## Crystals of three elements, volume per atom and band gap

The table lists volume per atom and band gap for 13 crystals of three elements, calculated with r2SCAN in VASP.

| crystal | volume per atom (Å³) | band gap (eV) |
|---|---|---|
| Ir3RuO8 (Immm) | 10.7 | 0.000 |
| ZrHfO4 (I4_1/a) | 11.1 | 4.838 |
| MgCuF3 (cubic perovskite) | 11.3 | 0.392 |
| BSbO4 (P3_121) | 11.5 | 3.049 |
| ZrSnO4 (Pmmm) | 12.5 | 2.593 |
| TiTa3C2 (C2/m) | 13.7 | 0.000 |
| Al6CuRh (P-6m2) | 15.2 | 0.000 |
| TaReW2 (F-43m) | 16.1 | 0.000 |
| MgSnO2 (P4_2mc) | 17.6 | 1.276 |
| MgCd4Ag5 (P4/mmm) | 18.6 | 0.000 |
| ScSi4Sn3 (Pm-3m) | 22.0 | 0.000 |
| HfGeO4 (P312) | 25.1 | 5.063 |
| CsSbI4 (Cmmm) | 54.8 | 1.695 |

Volume per atom: maximum 54.8 Å³ (CsSbI4), minimum 10.7 Å³ (Ir3RuO8). Volume per atom and band gap show no clear relation in this table.